Minimum optical phonon frequency and lattice parameter b computed for a set of crystals of space group P1

Computed values of the minimum optical phonon frequency and lattice parameter b are given for 10 crystals of space group P1. We used MACE-MPA-0 within MACE.

```
crystal         min. optical phonon at Γ (cm⁻¹)  b (Å)
HfW3Se8                                    58.1  5.943
ZrHf2Sn3N8                                 59.8  6.618
Si3SnO8                                    62.5  7.230
Li2Ga2SiGe3O12                             68.6  6.697
KNa7B4O10                                  71.9  6.838
ZrSi2GeN4O2                                97.6  5.550
YInSiGeO7                                  99.7  5.611
Si2GePbN4O2                               100.2  5.590
ScTiInSiO7                                105.8  5.506
GaInSiGeO7                                106.1  5.278
```

GaInSiGeO7 has the highest minimum optical phonon frequency in the table, at 106.1 cm⁻¹. HfW3Se8 has the lowest, at 58.1 cm⁻¹. Crystals with a larger lattice parameter b tend to have a lower minimum optical phonon frequency. The trend is not strict. KNa7B4O10 and HfW3Se8 form an exception. KNa7B4O10 leads in lattice parameter b, with 6.838 Å against 5.943 Å. Its minimum optical phonon frequency is higher nonetheless, with 71.9 cm⁻¹ against 58.1 cm⁻¹. We separate the 3 crystals that contain indium from the rest. Their mean minimum optical phonon frequency is 103.9 cm⁻¹, against 74.1 cm⁻¹ for the others.